The following values of Fermi velocity and net spin moment per atom for 12 crystals that contain silver are calculated, not measured. The calculations used LAK as implemented in VASP. The crystal structures were relaxed beforehand with PBE.

| crystal | structure | mean Fermi velocity (×10⁵ m/s) | net moment per atom (μB) |
|---|---|---|---|
| CoAg | R-3m | 5.97 | 0.910 |
| MnInNiAg | P4mm | 5.39 | 1.031 |
| Co2CuAg | P3m1 | 5.08 | 0.932 |
| CoAg | P-3m1 | 5.04 | 0.969 |
| MnCdNiAg | P4mm | 4.76 | 1.167 |
| CoAgO2 | P4/mmm | 4.66 | 0.800 |
| MnGaNiAg | P4mm | 4.44 | 0.874 |
| VAg3 | Cu3Au type | 4.39 | 0.961 |
| CoAgW2 | Pmmm | 4.17 | 0.413 |
| MnAlNiAg | P4mm | 3.98 | 0.859 |
| TiAlCoAg | P4mm | 3.53 | 0.360 |
| Ni3Ag | Fm-3m | 2.81 | 0.483 |

The highest Fermi velocity here belongs to CoAg (R-3m) (5.97 ×10⁵ m/s), and the lowest to Ni3Ag (2.81 ×10⁵ m/s). On the whole, the Fermi velocity tends to be higher where the net spin moment per atom is larger. MnCdNiAg and CoAg (R-3m) run against this trend. The net spin moment per atom of MnCdNiAg is larger (1.167 μB versus 0.910 μB), while its Fermi velocity is lower (4.76 ×10⁵ m/s versus 5.97 ×10⁵ m/s).